### Minimum direct gap and ionisation energy of selected films with (001) faces

The table lists the minimum direct gap and ionisation energy of 11 films with (001) faces, calculated at the r2SCAN+rVV10 level with VASP. The crystal structures entering these calculations had been optimized with r2SCAN.

```
crystal      crystal structure             film  minimum direct gap (eV)  ionisation energy (eV)
MgSiO3(001)               C2/c            9.8 Å                     3.87                   6.471
NaReO4(001)             I4_1/a           11.5 Å                     3.81                   8.407
CaMoO4(001)             I4_1/a           11.3 Å                     3.72                   7.733
SiO2(001)               rutile            9.4 Å                     3.29                   7.039
HfSnO4(001)             P2_1/c           10.7 Å                     3.00                   6.992
AgCl(001)            rock salt           16.3 Å                     2.64                   5.688
Si(001)                diamond  5.4 Å, H-capped                     2.26                   5.558
TiO2(001)               rutile            7.4 Å                     1.99                   5.979
SnO2(001)                Fd-3m            8.9 Å                     1.58                   6.536
KHgS(001)                 C2/m           21.3 Å                     1.41                   3.221
RuTe2(001)                Pa-3           12.8 Å                     0.53                   5.071
```

Of all entries, MgSiO3(001) shows the largest minimum direct gap, 3.87 eV, whereas the minimum direct gap of RuTe2(001), 0.53 eV, is the smallest. In general, the minimum direct gap is larger where the ionisation energy is higher, although the relation is not strict. A counterexample is given by SiO2(001) and MgSiO3(001). With an ionisation energy of 7.039 eV, SiO2(001) exceeds MgSiO3(001) (6.471 eV) in this respect, but its minimum direct gap, 3.29 eV, is smaller than the 3.87 eV found for MgSiO3(001).